**Crystals that contain lead and their minimum direct gaps**

The table lists the minimum direct gaps of 7 crystals that contain lead, calculated with GLLB-SC in GPAW 26.7.0. The geometries come from an earlier relaxation with rev-vdW-DF2. The column for mean atomic mass is derived from the formula, not from the calculations.

```
crystal    structure  minimum direct gap (eV)  mean atomic mass (u)
PbBr2         P6_3mc                     4.52                122.34
PbAs2Se5C       P3m1                     0.29                 84.88
PbO           Pmn2_1                     3.42                111.60
CdPbI4          P2/m                     3.60                137.87
PbIBr           P3m1                     4.08                138.00
SnPbO2        P2_1/m                     2.62                 89.48
SnPb3Br8       P-6m2                     4.18                114.96
```

A larger minimum direct gap generally goes with a higher mean atomic mass, although not in every case. The tendency does not hold for PbBr2 and PbIBr. Although PbBr2 has a larger minimum direct gap, 4.52 eV compared with 4.08 eV, its mean atomic mass of 122.34 u is lower than the 138.00 u of PbIBr. Separating the 3 crystals that contain bromine from the rest gives mean minimum direct gap values of 4.26 eV and 2.48 eV, respectively.